## Data for crystals of the CsCl type: densities of states near the Fermi level

This table holds calculated densities of states near the Fermi level for 8 crystals of the CsCl type. I ran the calculations in FLEUR MaX-R8.1 at the PBE+SOC level. All calculations start from structures that I relaxed earlier with PBEsol. The column with the mean atomic mass is taken from the formula, not from the calculations.

```
crystal  DOS within 0.2 eV of the Fermi level (states/eV per atom)  mean atomic mass (u)
HfRu                                                           0.2                139.78
ZnAu                                                           0.2                131.18
ZrRu                                                           0.3                 96.15
GaRu                                                           0.9                 85.40
ScAg                                                           0.8                 76.41
VRu                                                            1.5                 76.01
TiRu                                                           0.3                 74.47
ScRu                                                           0.9                 73.01
```

Where the density of states near the Fermi level is higher, the mean atomic mass tends to be lower. I note GaRu and TiRu as one departure from the rule. The density of states near the Fermi level of GaRu (0.9 states/eV per atom) is higher than that of TiRu (0.3 states/eV per atom), and still its mean atomic mass, 85.40 u, is higher than 74.47 u.